Computed mean nearest-neighbour distance and density of states near the Fermi level for films that contain lanthanum

We calculated the mean nearest-neighbour distance and density of states near the Fermi level of 10 films that contain lanthanum. The method was PBEsol. The calculations ran in SIESTA.

```
crystal	crystal structure	film	mean nearest-neighbour distance (Å)	DOS within 0.2 eV of the Fermi level (states/eV per atom)
LaAlGe(110)	I4_1md	7.7 Å	2.70	0.5
LaMg2ScGa2(110)	–	9 Å, La at the surface	2.74	0.4
La3YSi4(001)	–	12 Å, Y at the surface	2.76	0.9
La2CdRh2(100)	P4/mbm	11.4 Å	2.78	0.6
LaS(001)	rock salt	8.7 Å	2.84	0.4
LaMgTi2(111)	–	9 Å, Ti at the surface	2.95	1.3
LaTe(001)	–	10 Å, La at the surface	3.14	0.5
LaMg3(110)	Fm-3m	10.5 Å	3.20	0.7
SrCaLa2(11-20)	–	8 Å, Ca at the surface	3.63	1.9
Ca3La2(110)	–	10 Å, La at the surface	3.73	2.2
```

The mean nearest-neighbour distance ranges from 2.70 Å for LaAlGe(110) to 3.73 Å for Ca3La2(110). Crystals with a higher density of states near the Fermi level mostly have a larger mean nearest-neighbour distance as well. The tendency does not hold for La3YSi4(001) and LaTe(001). The density of states near the Fermi level of La3YSi4(001) is 0.9 states/eV per atom, that of LaTe(001) is 0.5 states/eV per atom. The mean nearest-neighbour distance of La3YSi4(001) is 2.76 Å, that of LaTe(001) is 3.14 Å, so it is smaller for La3YSi4(001).